### Calculated volume per atom and density of crystals that contain silicon

This brief records the volume per atom and density calculated for 9 crystals that contain silicon. All values came from PET-OMAD-S calculations run in UPET.

\begin{tabular}{lrrr}
\hline
crystal & structure & volume per atom (Å³) & density (g/cm³) \\
\hline
Ni2PdRuSi4 & Pm & 12.9 & 7.04 \\
Si4GeC3 & P-4m2 & 12.4 & 3.70 \\
BeSiN2 & Pna2\_1 & 8.3 & 3.24 \\
NbWMoSi6 & Fmm2 & 13.7 & 7.30 \\
HfSiGe2 & P-4m2 & 24.0 & 6.09 \\
SiO2 & Pna2\_1 & 15.2 & 2.19 \\
TiSi2 & fluorite & 16.7 & 3.45 \\
PtSi & zinc blende & 19.3 & 9.58 \\
W2MoSi4Ge2 & C2 & 13.8 & 9.63 \\
\hline
\end{tabular}

The density was highest for W2MoSi4Ge2, with 9.63 g/cm³, and lowest for SiO2, with 2.19 g/cm³. Across the entries, the volume per atom and the density varied without a clear pattern between them. The density equals the mean atomic mass divided by the volume per atom. With mass in u and volume in Å³, multiplying by 1.6605 gave g/cm³.